**Comparing point defects in crystals that contain germanium by maximum gap near the Fermi level, change in volume per atom and distance to the site's neighbours**

Here the calculated maximum gap near the Fermi level, change in volume per atom and distance to the site's neighbours are shown for 11 point defects in crystals that contain germanium. The values come from r2SCAN calculations carried out in VASP.

<table>
<tr><th>crystal</th><th>crystal structure</th><th>defect</th><th>max. gap near the Fermi level (eV)</th><th>change in volume (%)</th><th>mean distance to neighbours (Å)</th></tr>
<tr><td>HfTi2GeO8</td><td>P3</td><td>4.17% N</td><td>2.680</td><td>0.698</td><td>1.9599</td></tr>
<tr><td>Zr3GeO8</td><td>I-42m</td><td>Ta-doped, cell of 24 atoms</td><td>3.716</td><td>-0.449</td><td>1.9761</td></tr>
<tr><td>Si3Ge3N8</td><td>R3</td><td>In-doped, cell of 28 atoms</td><td>2.752</td><td>3.596</td><td>2.0639</td></tr>
<tr><td>GeO2</td><td>P4_2/mnm</td><td>Cl-doped, cell of 24 atoms</td><td>1.442</td><td>8.620</td><td>2.2754</td></tr>
<tr><td>MgGeN2</td><td>R-3m</td><td>Sb-doped, cell of 28 atoms</td><td>1.508</td><td>6.293</td><td>2.2936</td></tr>
<tr><td>CsGeI3</td><td>R3m</td><td>8.33% S</td><td>0.929</td><td>-5.851</td><td>2.3927</td></tr>
<tr><td>Si2GeC</td><td>I-42d</td><td>Sb-doped, cell of 32 atoms</td><td>0.459</td><td>1.363</td><td>2.5177</td></tr>
<tr><td>Si3Ge4Sn</td><td>Pmm2</td><td>6.25% As</td><td>0.291</td><td>0.146</td><td>2.5473</td></tr>
<tr><td>Ca3GeO</td><td>Pm-3m</td><td>P-doped, cell of 40 atoms</td><td>0.292</td><td>5.242</td><td>2.5495</td></tr>
<tr><td>Si3Ge</td><td>P-3m1</td><td>Sb-doped, cell of 32 atoms</td><td>0.403</td><td>1.468</td><td>2.5654</td></tr>
<tr><td>SiGe</td><td>Pmma</td><td>Sb-doped, cell of 32 atoms</td><td>0.581</td><td>1.619</td><td>2.6067</td></tr>
</table>

The distance to the site's neighbours ranges from 1.9599 Å for HfTi2GeO8 with 4.17% N to 2.6067 Å for Sb-doped SiGe. In this table, a larger distance to the site's neighbours mostly goes along with a smaller maximum gap near the Fermi level. Si3Ge4Sn with 6.25% As and Sb-doped SiGe are one counterexample. The distance to the site's neighbours of Sb-doped SiGe (2.6067 Å) is larger than that of Si3Ge4Sn with 6.25% As (2.5473 Å), but the maximum gap near the Fermi level of Sb-doped SiGe (0.581 eV) is larger than that of Si3Ge4Sn with 6.25% As (0.291 eV).